Calculated values of the electron affinity and net spin moment per atom are reported for 14 films that contain oxygen. GPAW was used throughout, with PBE as the method.

```
crystal         crystal structure                     film  electron affinity (eV)  net moment per atom (μB)
YCrO3(100)                   Pnma                   11.2 Å                   3.457                     0.600
MnZnSO(11-20)                P3m1                    5.5 Å                   3.932                     1.250
MnZnTeO(11-20)               P3m1                    7.8 Å                   3.997                     1.250
CrAuO2(11-20)                R-3m                    6.1 Å                   4.011                     0.750
BaFe2P2O8(100)                P-1                    8.1 Å                   4.073                     0.615
MgNiO2(10-10)                R-3m                    3.5 Å                   4.260                     0.500
Sr3Mn2O5(001)                   –  13 Å, Mn at the surface                   4.463                     1.000
HfVO4(010)                     Pc                    4.9 Å                   4.973                     0.167
TiTaO4(010)                  Cmmm                    3.4 Å                   5.249                     0.167
Zn3NiO4(10-10)                  –  11 Å, Ni at the surface                   5.371                     0.250
NiWO4(001)                   P2/c                    9.9 Å                   5.897                     0.333
VCrO4(110)                 I4_1md                    9.1 Å                   5.966                     0.500
FeSbO4(110)                I4_1md                    7.1 Å                   5.969                     0.389
TiNiO3(0001)                  R-3                   13.8 Å                   6.706                     0.400
```

On the whole, crystals with a larger electron affinity are found to have a smaller net spin moment per atom. This tendency does not hold for TiNiO3(0001) and HfVO4(010). Although TiNiO3(0001) has the larger electron affinity of the two (6.706 eV against 4.973 eV), its net spin moment per atom, 0.400 μB, is larger than that of HfVO4(010), 0.167 μB.